# Computed mean nearest-neighbour distance, density, formation energy and maximum zone-centre phonon frequency without LO shift across crystals that contain selenium

Using the unnamed code with r2SCAN+rVV10, we calculated the mean nearest-neighbour distance, density, formation energy and maximum zone-centre phonon frequency without LO shift of 10 crystals that contain selenium. The results are tabulated here.

```
crystal      structure  mean nearest-neighbour distance (Å)  density (g/cm³)  formation energy (eV/atom)  max. phonon at Γ, no LO shift (cm⁻¹)
Ga2Se3            Pnma                               2.3966             4.83                       −0.59                                 318.3
As2Se3            Pnma                               2.4258             5.17                       −0.10                                 279.1
Sc2Se3            Pnma                               2.7432             5.17                       −1.88                                 278.1
Sc3BiTe2Se4         Cm                               2.7456             5.57                       −1.42                                 274.6
GeSb2Se4           R3m                               2.7658             5.78                       −0.23                                 217.6
Ti3Te5Se            R3                               2.6646             5.97                       −0.91                                 274.6
SnSe              Pnma                               2.7552             6.01                       −0.48                                 193.2
Mo3Te5Se            R3                               2.5845             7.32                       −0.28                                 305.6
Mo2Te3Se          P3m1                               2.6608             7.44                       −0.40                                 318.2
Pb2SeS            R-3m                               3.0018             7.92                       −0.70                                 194.1
```

Where the mean nearest-neighbour distance is larger, the maximum zone-centre phonon frequency without LO shift is usually lower. For Mo2Te3Se and As2Se3, the trend is reversed: 2.6608 Å against 2.4258 Å in mean nearest-neighbour distance, but 318.2 cm⁻¹ against 279.1 cm⁻¹ in maximum zone-centre phonon frequency without LO shift, so the maximum zone-centre phonon frequency without LO shift of Mo2Te3Se is higher. Crystals that contain tellurium (4 in total) have a mean maximum zone-centre phonon frequency without LO shift of 293.2 cm⁻¹, against 246.7 cm⁻¹ for the others.